Calculated maximum atomic spin moments for 10 crystals that contain iron are tabulated here. Method: r2SCAN, program: VASP. The crystal structures had been relaxed with PBE+U before these calculations. Mean atomic mass comes from the formula alone, not from the calculations.

```
crystal,structure,mean atomic mass (u),max. spin moment of an atom (μB)
Fe3Pb2O5,P2/m,66.2,3.59
FeHgBO4,Ccc2,47.3,3.98
CsRb2Fe3F9,P6_3/mmc,42.8,3.68
BaScFe2O5,P4/nmm,41.6,3.86
V3FeAg2O10,Pm,36.5,3.97
LiFePdF6,P-31c,31.5,4.23
VFeO3,R-3,31.0,4.01
FeCuPO4,Pnma,30.6,3.64
Cr3AlFe2O8,C2,30.2,3.58
Ca6MnFe3O12,C2,29.8,4.04
```

Of all entries, LiFePdF6 has the largest maximum atomic spin moment at 4.23 μB, while Cr3AlFe2O8 has the smallest at 3.58 μB. No clear link between the maximum atomic spin moment and the mean atomic mass is visible here.